The table below lists 7 point defects in crystals that contain silicon with their maximum atomic spin moment and gap between filled and empty levels. All of these values come from r2SCAN calculations run in VASP 6.6.1. We took the structures as relaxed with PBEsol and did not relax them again.

| crystal | crystal structure | defect | max. spin moment of an atom (μB) | gap between filled and empty levels (eV) |
|---|---|---|---|---|
| Si3GeO8 | C2/m | 12.5% N | 0.602 | 1.2 |
| TiSiO4 | P2 | Nb-doped, cell of 36 atoms | 0.506 | 0.4 |
| SnSiO4 | C222_1 | 12.5% Cl | 0.420 | 0.9 |
| Si3N4 | I-43d | 6.25% C | 0.385 | 1.7 |
| MgSiN2 | I-42d | Mg-on-Si antisite, cell of 32 atoms | 0.262 | 0.0 |
| SiO2 | P3_221 | B-doped, cell of 27 atoms | 0.225 | 0.1 |
| SiGe5N8 | F-43m | Ga-doped, cell of 28 atoms | 0.105 | 0.0 |

If you sort by maximum atomic spin moment, the gap between filled and empty levels tends to climb along with it. It is a tendency, not a strict rule. One pair that breaks the pattern is Nb-doped TiSiO4 and Si3N4 with 6.25% C. The maximum atomic spin moment of Nb-doped TiSiO4 is 0.506 μB and that of Si3N4 with 6.25% C is 0.385 μB, yet the gap between filled and empty levels of Nb-doped TiSiO4, 0.4 eV, is smaller than the 1.7 eV of Si3N4 with 6.25% C.